**Calculated effective electron mass, volume per atom and formation energy for a set of crystals that contain lithium**

The table below lists the effective electron mass, volume per atom and formation energy of 14 crystals that contain lithium. All values were calculated with PBEsol in VASP.

| crystal | electron mass (mₑ) | volume per atom (Å³) | formation energy (eV/atom) |
|---|---|---|---|
| LiI (wurtzite) | 0.34 | 31.80 | -1.37 |
| BaLiGaP2 (I-4m2) | 0.28 | 20.63 | -0.81 |
| NaLi2F3 (Immm) | 0.71 | 9.60 | -2.84 |
| LiCr4BiO8 (I-4m2) | 0.86 | 11.07 | -1.86 |
| Na2Li2SeO (R3m) | 0.31 | 16.53 | -1.16 |
| CsLiNb2O6 (P4/mmm) | 0.38 | 12.92 | -2.44 |
| Li4CuAgAu2O4 (Fmm2) | 0.44 | 12.64 | -1.08 |
| LiAgH4N2 (Fdd2) | 0.75 | 12.39 | -0.27 |
| LiC (Immm) | 0.57 | 11.39 | 0.05 |
| LiInSe2 (I4_1/amd) | 0.45 | 21.49 | -0.77 |
| KNaLi2Te2 (Pccm) | 0.23 | 26.84 | -1.02 |
| Li4Mg4AsP3 (P-43m) | 0.30 | 18.13 | -0.76 |
| Li2NbBiO6 (Fm-3m) | 0.27 | 12.91 | -1.75 |
| LiLaW2S8 (I-4) | 0.98 | 23.08 | -0.78 |

The formation energy does not follow the volume per atom in any recognizable way across the crystals listed. The formation energy ranges from -2.84 eV/atom for NaLi2F3 to 0.05 eV/atom for LiC. Taken as a group, the 5 crystals that contain oxygen reach a mean formation energy of -1.66 eV/atom. The mean for the rest of the table is -0.95 eV/atom.